Using CP2K with PBE, we calculated the surface energy and work function of 18 films with (001) faces. Here are the numbers.

| crystal | crystal structure | film | surface energy (J/m²) | work function (eV) |
|---|---|---|---|---|
| Mo(001) | bcc | 7.9 Å | 3.4 | 4.0 |
| Ti3CN2(001) | Immm | 4.5 Å | 2.8 | 3.2 |
| TiCu(001) | P4/nmm | 5.9 Å | 2.7 | 3.6 |
| FeB(001) | Pnma | 4.0 Å | 2.6 | 4.6 |
| WSi2(001) | I4/mmm | 11.8 Å | 2.5 | 4.6 |
| CoWP(001) | Pnma | 13.5 Å | 2.5 | 4.3 |
| Ti2Zn(001) | I4/mmm | 10.7 Å | 2.4 | 3.6 |
| Pt2Mo(001) | Immm | 8.4 Å | 2.3 | 5.4 |
| HfC(001) | rock salt | 16.3 Å | 1.8 | 4.3 |
| ScZr2C3(001) | I4/mmm | 20.8 Å | 1.7 | 4.5 |
| HfN(001) | rock salt | 13.6 Å | 1.5 | 2.2 |
| Zn2As3I(001) | C2/c | 7.7 Å | 0.6 | 4.7 |
| Sr2VO4(001) | I4/mmm | 6.4 Å | 0.6 | 1.9 |
| SrSi(001) | Cmcm | 12.2 Å | 0.6 | 2.9 |
| PtBi2(001) | Pa-3 | 10.3 Å | 0.5 | 4.2 |
| Sn(001) | I4_1/amd | 8.9 Å | 0.5 | 4.2 |
| Ni3Sn2Sb2(001) | C2/m | 5.2 Å | 0.4 | 4.5 |
| NiS2(001) | Pa-3 | 8.3 Å | 0.2 | 4.7 |

Comparing the surface energy with the work function across the table shows no clear pattern. The mean surface energy is 2.6 J/m² for the group of 3 crystals that contain titanium, against 1.4 J/m² outside that group.